## A computational survey of volume per atom, density and formation energy in crystals of space group P-43m

For 18 crystals of space group P-43m, the volume per atom, density and formation energy were determined by calculation. The method was PET-OMat-S and the code was UPET 0.3.1. The mean atomic mass listed in the table is obtained from the composition alone and not from the calculations.

| crystal | volume per atom (Å³) | mean atomic mass (u) | density (g/cm³) | formation energy (eV/atom) |
|---|---|---|---|---|
| Na3LiCl4 | 27.811 | 27.2 | 1.625 | -1.903 |
| Al4Sb3P | 27.609 | 63.0 | 3.791 | -0.224 |
| Li3CrS4 | 25.969 | 25.1 | 1.607 | -0.947 |
| Si3Ge5 | 22.392 | 55.9 | 4.147 | 0.022 |
| Si5Ge3 | 21.527 | 44.8 | 3.455 | 0.021 |
| Al3GaP4 | 20.884 | 34.3 | 2.729 | -0.576 |
| Li4BrN | 20.735 | 20.3 | 1.624 | -0.590 |
| VCu3S4 | 19.825 | 46.2 | 3.872 | -0.617 |
| Zr3TiCo4Sb4 | 18.475 | 87.0 | 7.822 | -0.723 |
| In4PN3 | 18.392 | 66.5 | 6.007 | 0.083 |
| Ga3BP4 | 18.249 | 43.0 | 3.911 | -0.285 |
| MgZn7Si4 | 17.724 | 49.5 | 4.640 | 0.082 |
| Cu7Ag4AuSn4 | 16.650 | 96.8 | 9.650 | 0.044 |
| MnInNiAu | 16.214 | 106.4 | 10.892 | -0.051 |
| GaCuSi | 16.141 | 53.8 | 5.533 | 0.102 |
| Ga3SbN4 | 13.551 | 48.4 | 5.927 | 0.016 |
| Al4Ni5Cu7 | 11.858 | 52.9 | 7.406 | -0.295 |
| GaAl3N4 | 10.924 | 25.8 | 3.927 | -1.212 |

A larger volume per atom is, for the most part, accompanied by a lower density. Zr3TiCo4Sb4 and GaAl3N4 run counter to this tendency. The volume per atom of Zr3TiCo4Sb4 (18.475 Å³) exceeds that of GaAl3N4 (10.924 Å³), whereas the density of Zr3TiCo4Sb4 (7.822 g/cm³) is higher than that of GaAl3N4 (3.927 g/cm³). That Zr3TiCo4Sb4 is denser than GaAl3N4 while having the larger volume per atom follows from its heavier atoms: the mean atomic mass is 87.0 u for Zr3TiCo4Sb4 and 25.8 u for GaAl3N4. The volume per atom of MnInNiAu (16.214 Å³) is very close to that of GaCuSi (16.141 Å³), whereas their densities are distinctly different, at 10.892 g/cm³ and 5.533 g/cm³ respectively.